**The lattice parameter c and mean nearest-neighbour distance of crystals with the wurtzite structure from calculation**

The table that follows gives calculated values of lattice parameter c and mean nearest-neighbour distance for 8 crystals with the wurtzite structure. All calculations were run in GPAW 26.7.0 with WC.

| crystal | c (Å) | mean nearest-neighbour distance (Å) |
|---|---|---|
| CdO | 5.653 | 2.1812 |
| LiCl | 6.203 | 2.3727 |
| ZnS | 6.207 | 2.3188 |
| AgCl | 6.647 | 2.5467 |
| CdS | 6.707 | 2.5198 |
| CdSe | 7.014 | 2.6303 |
| CdTe | 7.498 | 2.8030 |
| NbAs | 8.418 | 2.5132 |

Of the crystals listed, CdTe has the largest mean nearest-neighbour distance, at 2.8030 Å, and CdO the smallest, at 2.1812 Å. A larger lattice parameter c generally goes along with a larger mean nearest-neighbour distance in this table. A comparison of NbAs with AgCl runs the other way. With 8.418 Å against 6.647 Å, the lattice parameter c of NbAs is larger, while its mean nearest-neighbour distance, 2.5132 Å against 2.5467 Å, is smaller. The series CdO 2.1812 Å, CdS 2.5198 Å, CdSe 2.6303 Å, CdTe 2.8030 Å descends one group of the periodic table, and the mean nearest-neighbour distance increases steadily along it.